### Calculated elastic constant C13, Poisson's ratio, elastic constant C44 and volume per atom across crystals of space group P4/mmm

Below are 8 crystals of space group P4/mmm. For each one the table gives the elastic constant C13, Poisson's ratio, elastic constant C44 and volume per atom, as calculated with MACE-MPA-0 in MACE.

| crystal | C13 (GPa) | Poisson's ratio | C44 (GPa) | volume per atom (Å³) |
|---|---|---|---|---|
| CaMgV2P4 | 12.01 | 0.247 | 30 | 17.465 |
| Al4CuRh | 66.92 | 0.292 | 49 | 16.612 |
| MnCuAg2 | 94.71 | 0.360 | 64 | 15.957 |
| CaHfAl2O6 | 109.59 | 0.244 | 121 | 9.979 |
| HfTi2NbN4 | 124.17 | 0.292 | 84 | 10.573 |
| Nd2TiAlO6 | 128.06 | 0.285 | 90 | 11.542 |
| NbVC2 | 134.83 | 0.259 | 143 | 10.282 |
| TaVC2 | 145.96 | 0.258 | 150 | 10.196 |

A higher elastic constant C13 mostly comes with a higher elastic constant C44 in this table, though not in every case. Counterexample: HfTi2NbN4, elastic constant C13 124.17 GPa, elastic constant C44 84 GPa, against CaHfAl2O6, elastic constant C13 109.59 GPa, elastic constant C44 121 GPa. The elastic constant C13 is higher for HfTi2NbN4, the elastic constant C44 lower. The table spans elastic constant C13 values from 12.01 GPa for CaMgV2P4 up to 145.96 GPa for TaVC2.